**Surface energy and mean nearest-neighbour distance in films with (111) faces**

For 14 films with (111) faces, surface energy and mean nearest-neighbour distance were calculated with PET-OMAD-S, using UPET. The results are collected below.

| crystal | crystal structure | film | surface energy (J/m²) | mean nearest-neighbour distance (Å) |
|---|---|---|---|---|
| Rb2PdCl6(111) | Fm-3m | 11.4 Å | 0.067 | 2.56 |
| Al3Ag(111) | Cu3Au type | 7.0 Å | 0.757 | 2.84 |
| Cu2O(111) | Pn-3m | 9.8 Å | 0.849 | 1.82 |
| MgAg3(111) | Cu3Au type | 4.7 Å | 0.925 | 2.87 |
| Mg2C(111) | antifluorite | 18.8 Å | 0.928 | 2.35 |
| Al(111) | fcc | 21.0 Å | 0.950 | 2.84 |
| NiAu3(111) | Cu3Au type | 11.5 Å | 1.163 | 2.73 |
| Pd(111) | fcc | 11.4 Å | 1.545 | 2.73 |
| LaB6(111) | Pm-3m | 4.8 Å | 1.575 | 1.81 |
| Pt(111) | fcc | 13.6 Å | 1.593 | 2.76 |
| PtRu3(111) | Cu3Au type | 6.6 Å | 2.343 | 2.59 |
| Ta3Cu(111) | Cu3Au type | 7.0 Å | 2.433 | 2.78 |
| Ru(111) | fcc | 19.8 Å | 2.470 | 2.61 |
| W(111) | bcc | 4.6 Å | 3.852 | 2.50 |

No crystal in the table exceeds the mean nearest-neighbour distance of MgAg3(111), 2.87 Å, and none falls below that of LaB6(111), 1.81 Å. Surface energy and mean nearest-neighbour distance do not appear to be linked in any clear way here. LaB6(111) and Pt(111) nearly match in surface energy (1.575 J/m² and 1.593 J/m²), whereas their mean nearest-neighbour distances stand clearly apart at 1.81 Å and 2.76 Å.